### Calculated values: minimum direct gap, electron affinity and ionisation energy of films with (10-10) faces

All values in the table were calculated with r2SCAN in the unnamed plane-wave code and give the minimum direct gap, electron affinity and ionisation energy of 15 films with (10-10) faces. All crystal structures were relaxed beforehand with PBE.

```
crystal               crystal structure                     film  minimum direct gap (eV)  electron affinity (eV)  ionisation energy (eV)
Cd6TeSe2S3(10-10)                  P31m                   19.5 Å                      1.4                   4.460                    5.87
Ga5InAs3P3(10-10)                  P31m                   12.0 Å                      1.7                   3.873                    5.41
CaLiAs(10-10)                     P-62m                   12.4 Å                      1.2                   1.877                    3.05
AlGa5N6(10-10)                     P31m                    4.8 Å                      1.7                   4.111                    5.77
ZnS(10-10)                       P6_3mc                   16.7 Å                      2.3                   3.790                    6.07
Mg2Zn3SnSe3S3(10-10)               P31m                    6.0 Å                      1.8                   3.523                    5.10
HgTe(10-10)                      P3_221                    9.6 Å                      0.9                   4.107                    5.00
CdS(10-10)                     wurtzite                    7.3 Å                      2.0                   4.218                    6.21
CdPbTe2(10-10)                     R-3m                    5.2 Å                      0.9                   3.919                    4.82
MgZn3CdGeO6(10-10)                    –  10 Å, Ge at the surface                      1.7                   4.266                    5.90
Al5InN6(10-10)                     P31m                   14.4 Å                      2.9                   3.337                    6.25
ZnO(10-10)                            –  14 Å, Zn at the surface                      1.2                   4.809                    6.02
MgZn4O5(10-10)                        –  14 Å, Mg at the surface                      1.5                   3.790                    5.30
Ge(10-10)                           R-3          6.5 Å, H-capped                      1.1                   3.938                    5.01
SiGe(10-10)                        R-3m          3.4 Å, H-capped                      2.5                   2.883                    5.43
```

For Mg2Zn3SnSe3S3(10-10) and HgTe(10-10), the ionisation energy is almost the same (5.10 eV, 5.00 eV), while the minimum direct gap differs clearly (1.8 eV, 0.9 eV). The crystals with a higher ionisation energy mostly also have a larger minimum direct gap. Compared with Mg2Zn3SnSe3S3(10-10), ZnO(10-10) has the higher ionisation energy (6.02 eV against 5.10 eV), yet its minimum direct gap is smaller, at 1.2 eV against 1.8 eV. Crystals that contain tellurium (3 in the table) average 1.1 eV in minimum direct gap, the others 1.8 eV.